# Crystals that contain nitrogen: densities of states near the Fermi level

We calculate the densities of states near the Fermi level of 13 crystals that contain nitrogen with WC in Quantum ESPRESSO and collect the values in the table below. A relaxation with PBEsol provides the crystal structures used here. The mean atomic mass is not a result of the calculations but follows from the formula.

| crystal | mean atomic mass (u) | DOS within 0.2 eV of the Fermi level (states/eV per atom) |
|---|---|---|
| Ta3MoN2 (P3m1) | 111.14 | 0.49 |
| AlWCN (P3m1) | 59.21 | 0.24 |
| NbW3CN3 (P3m1) | 87.31 | 0.38 |
| TaMoN (P4/nmm) | 96.97 | 0.25 |
| Fe3ReN (Pm-3m) | 73.55 | 1.39 |
| CrW3CN3 (P3m1) | 82.19 | 0.47 |
| Ta2WCN2 (P3m1) | 97.63 | 0.11 |
| HfTaNb2N4 (P4/mmm) | 75.16 | 0.43 |
| InBi2N3 (Immm) | 95.80 | 0.10 |
| Ta3VN2 (P3m1) | 103.63 | 0.44 |
| ZrHfTiN3 (P3m1) | 59.93 | 0.34 |
| TaNbN (Cm) | 95.95 | 0.37 |
| WMo3N2 (Imm2) | 83.28 | 0.54 |

Knowing the mean atomic mass tells us little about the density of states near the Fermi level here.